### Degree of spin polarisation near the Fermi level, density of states near the Fermi level and net spin moment per atom for crystals of space group Fm-3m

The table gives degree of spin polarisation near the Fermi level, density of states near the Fermi level and net spin moment per atom for 17 crystals of space group Fm-3m, calculated with PBEsol in GPAW. Geometries come from an earlier relaxation with PBE. Mean atomic mass is not a calculated result. It follows from the formula.

| crystal | degree of spin polarisation (%) | DOS within 0.2 eV of the Fermi level (states/eV per atom) | mean atomic mass (u) | net moment per atom (μB) |
|---|---|---|---|---|
| Sr2MgReO6 | 45 | 0.425 | 48.2 | 0.07 |
| Sr2ZnReO6 | 79 | 0.432 | 52.3 | 0.09 |
| Ba2TiRuO6 | 56 | 0.307 | 52.0 | 0.18 |
| Mg7Ti | 42 | 0.603 | 27.3 | 0.19 |
| Sr2ZrFeO6 | 100 | 0.359 | 41.8 | 0.20 |
| La2CoSnO6 | 81 | 0.615 | 55.1 | 0.29 |
| La2TiCoO6 | 75 | 0.505 | 48.1 | 0.29 |
| Cd2CoTeO6 | 91 | 0.601 | 50.7 | 0.32 |
| Mg7V | 10 | 0.760 | 27.6 | 0.34 |
| Cs2NaMnF6 | 100 | 0.499 | 45.8 | 0.40 |
| HfCrF6 | 100 | 0.540 | 43.1 | 0.50 |
| Ni3Pd | 70 | 1.651 | 70.6 | 0.55 |
| Fe3Si | 7 | 0.787 | 48.9 | 1.24 |
| AlFe3 | 45 | 0.885 | 48.6 | 1.49 |
| GaFe3 | 43 | 0.916 | 59.3 | 1.53 |
| Fe3Sn | 42 | 0.882 | 71.6 | 1.64 |
| Fe3Pb | 50 | 0.958 | 93.7 | 1.73 |

The tendency is for the density of states near the Fermi level to be higher in crystals whose net spin moment per atom is larger. Cs2NaMnF6 goes against this. Its net spin moment per atom is larger than that of Mg7Ti (0.40 μB against 0.19 μB), yet its density of states near the Fermi level is lower (0.499 states/eV per atom against 0.603 states/eV per atom). Fe3Sn is another exception. It has the larger net spin moment per atom (1.64 μB against 0.55 μB for Ni3Pd), yet its density of states near the Fermi level is lower, at 0.882 states/eV per atom against 1.651 states/eV per atom. The density of states near the Fermi level ranges from 0.307 states/eV per atom for Ba2TiRuO6 to 1.651 states/eV per atom for Ni3Pd. Taking the 7 crystals that contain oxygen, the density of states near the Fermi level averages 0.463 states/eV per atom, against 0.848 states/eV per atom for the remainder.